Numerical experiment: minimum direct gaps of crystals of space group R3m that contain sulfur

r2SCAN calculations in VASP supplied the minimum direct gaps of the 9 crystals of space group R3m that contain sulfur in the following table. No relaxation was performed at this stage. The structures had already been relaxed with PBEsol. Unlike the other quantities, the mean atomic mass requires no calculation beyond the formula. Calculations such as these leave open whether all of the crystals can be produced. Some exist only on paper.

```
crystal     minimum direct gap (eV)  mean atomic mass (u)
MgCdS2                          2.5                  50.2
Zn4HgSe2S3                      0.7                  71.6
MgZn4S5                         2.9                  44.6
Mg5SeS4                         3.5                  32.9
ZnSnSeS                         1.2                  73.8
Ag4Bi4Se7S                      1.1                 115.8
MgPbSeS                         1.6                  85.6
Mg2Zn3SeS4                      2.4                  45.2
Sr2SeSO2                        0.9                  53.0
```

The largest minimum direct gap belongs to Mg5SeS4 (3.5 eV) and the smallest to Zn4HgSe2S3 (0.7 eV). The minimum direct gap and the mean atomic mass broadly run against each other: crystals whose minimum direct gap is larger mostly have a lower mean atomic mass. The tendency fails for MgPbSeS relative to Sr2SeSO2: the minimum direct gap is larger for MgPbSeS (1.6 eV, as against 0.9 eV), whereas the mean atomic mass is higher (85.6 u, as against 53.0 u). A mean minimum direct gap of 2.6 eV is found for the 5 crystals that contain magnesium, and of 1.0 eV for the rest.